## Crystals of space group Pc that contain oxygen: lattice parameter a, longitudinal speed of sound and Poisson's ratio

The table lists the lattice parameter a, longitudinal speed of sound and Poisson's ratio of 9 crystals of space group Pc that contain oxygen, calculated with SevenNet-0 in SevenNet.

| crystal | a (Å) | longitudinal speed of sound (km/s) | Poisson's ratio |
|---|---|---|---|
| Al3InO6 | 4.990 | 8.0 | 0.28 |
| HfGeO4 | 4.900 | 6.0 | 0.31 |
| ScTaO4 | 5.093 | 5.8 | 0.27 |
| HfNbO4 | 5.064 | 5.8 | 0.32 |
| Li2Ga2SO3 | 5.495 | 5.2 | 0.28 |
| Li2Ga2S3O | 5.908 | 4.7 | 0.27 |
| LuTaO4 | 5.199 | 4.7 | 0.31 |
| HfWO4 | 5.127 | 4.5 | 0.38 |
| SnSiO4 | 5.464 | 3.6 | 0.18 |

Li2Ga2S3O and HfGeO4 mark the two ends of the range in lattice parameter a, with 5.908 Å and 4.900 Å. Longitudinal speed of sound and lattice parameter a mostly change in opposite directions, with higher longitudinal speeds of sound going along with smaller lattice parameters a. Li2Ga2SO3 and HfWO4 go against this. Li2Ga2SO3 has the higher longitudinal speed of sound (5.2 km/s against 4.5 km/s), yet its lattice parameter a, 5.495 Å, is larger than that of HfWO4, 5.127 Å. The mean lattice parameter a is 5.030 Å among the 3 crystals that contain hafnium and 5.358 Å among the others.